# Calculated maximum shift of a host atom and outward shift of the neighbours for point defects in crystals that contain oxygen

We calculated maximum shift of a host atom and outward shift of the neighbours for 16 point defects in crystals that contain oxygen. All values come from PBEsol calculations carried out in VASP.

```
crystal     crystal structure                                                               defect  max. shift of a host atom (Å)  mean outward shift of neighbours (Å)
MgTa2O6              P4_2/mnm                            O vacancy (site 1 of 2), cell of 35 atoms                            0.2                                -0.040
La2SO2                  P-3m1                                          S vacancy, cell of 29 atoms                            0.0                                -0.002
RuO2                 P4_2/mnm  Ru vacancy, +1% biaxial strain in the (001) plane, cell of 23 atoms                            0.2                                 0.197
ZrHfO4                     Pc                                         Hf vacancy, cell of 23 atoms                            0.9                                 0.264
LiNO3                    R-3c                                   N-on-Li antisite, cell of 40 atoms                            0.2                                 0.121
InAuO2                   R-3m                                  In-on-Au antisite, cell of 28 atoms                            0.1                                 0.044
LuScAlInO6                 R3                                  In-on-Al antisite, cell of 40 atoms                            0.2                                 0.173
TaVO5                  P4/nmm                                   V-on-Ta antisite, cell of 28 atoms                            0.2                                -0.088
ZnO               zinc blende                                         Zn vacancy, cell of 31 atoms                            0.2                                 0.182
AlGa2InO6                  R3                    Al-on-Ga antisite (site 1 of 2), cell of 40 atoms                            0.1                                -0.052
MgZnO2                     C2                  O vacancy (next to 2 Mg and 2 Zn), cell of 35 atoms                            0.2                                -0.085
ZrHfNb2O8               I-42m                            O vacancy (4-fold site), cell of 23 atoms                            0.4                                -0.418
SiGeO4                P-42_1m                  O vacancy (next to 2 Ge and 1 Si), cell of 23 atoms                            0.6                                -0.174
Sr3TiNb2O9              P-3m1                           Sr vacancy (site 1 of 2), cell of 29 atoms                            0.2                                 0.041
Ba2HfTiO6               Fm-3m                                  Ti-on-Hf antisite, cell of 40 atoms                            0.1                                -0.060
Na2AlGaO4                  Pc                            O vacancy (site 4 of 4), cell of 31 atoms                            0.3                                -0.248
```

Sorting the crystals by maximum shift of a host atom does not bring any clear order into their outward shifts of the neighbours. In outward shift of the neighbours, the table spans from the O vacancy in ZrHfNb2O8, at -0.418 Å, up to the Hf vacancy in ZrHfO4, at 0.264 Å.